The change in volume per atom and distance to the site's neighbours of 14 copper-doped crystals were computed at the PET-OMat-S level with UPET. The table below gives the results.

```
crystal     crystal structure                                                               defect  change in volume (%)  mean distance to neighbours (Å)
Mg3Zn2CdO6               P31m                                           Cu-doped, cell of 36 atoms                 -0.24                           1.9908
MgZnO2                 Pmc2_1                                           Cu-doped, cell of 32 atoms                 -0.22                           2.0151
MgZn2CdO4                  Cm                                           Cu-doped, cell of 32 atoms                 -0.41                           2.0322
Mg4ZnO5                  R-3m                                           Cu-doped, cell of 40 atoms                 -0.05                           2.1708
MgZnCdO3                 P3m1                                           Cu-doped, cell of 24 atoms                  0.14                           2.1980
Co2NiSi6               I4/mmm                                           Cu-doped, cell of 45 atoms                  0.53                           2.3899
HgCdSe2                 P-4m2  Cu-doped, +0.5% biaxial strain in the (001) plane, cell of 32 atoms                 -2.02                           2.4567
LaRuSi                 P4/nmm                                           Cu-doped, cell of 24 atoms                 -0.93                           2.4851
LaGa2PtIr                Cmme                                           Cu-doped, cell of 30 atoms                 -0.79                           2.4915
CoSi                    P2_13                                           Cu-doped, cell of 32 atoms                  0.42                           2.5626
LiGa2Ni               Heusler                                           Cu-doped, cell of 32 atoms                  0.88                           2.6080
RuMo                  WC type                                           Cu-doped, cell of 36 atoms                 -0.18                           2.7572
Mg2Mn2N                  Cmmm                                           Cu-doped, cell of 30 atoms                 -0.98                           2.8806
PbTe                rock salt                                           Cu-doped, cell of 32 atoms                 -0.42                           3.0779
```

Sorting by the change in volume per atom did not bring the distance to the site's neighbours into any clear order here. Averaged over the 5 crystals that contain oxygen, the distance to the site's neighbours was 2.0814 Å, against 2.6344 Å for the rest. Of all entries, Cu-doped PbTe gave the largest distance to the site's neighbours (3.0779 Å) and Cu-doped Mg3Zn2CdO6 the smallest (1.9908 Å).